Here are 6 crystals of space group P4mm. For each one the table gives the density, shear modulus and Debye temperature. These are calculated values, from SevenNet-l3i5+D3(BJ) runs in SevenNet.

| crystal | density (g/cm³) | shear modulus (GPa) | elastic Debye temperature (K) |
|---|---|---|---|
| TaNbP2O10 | 4.8 | 61 | 514.37 |
| TiSnO3 | 5.3 | 37 | 367.75 |
| ScAl2GaN4 | 5.0 | 139 | 828.89 |
| Sr2HfTiO6 | 6.3 | 86 | 516.92 |
| HfTiPb2O6 | 9.0 | 53 | 339.18 |
| TiSnPb2O6 | 8.4 | 57 | 365.49 |

- The highest density belongs to HfTiPb2O6, with 9.0 g/cm³. The lowest density belongs to TaNbP2O10, with 4.8 g/cm³.
- On the whole, a crystal with a higher Debye temperature has a lower density. This is a tendency, not a law.
- ScAl2GaN4 and TaNbP2O10 break the pattern. With 828.89 K against 514.37 K, ScAl2GaN4 has the higher Debye temperature. Its density of 5.0 g/cm³ is higher than the 4.8 g/cm³ of TaNbP2O10.
- A near match in Debye temperature (367.75 K for TiSnO3, 365.49 K for TiSnPb2O6) does not mean a near match in density. Here it is 5.3 g/cm³ against 8.4 g/cm³.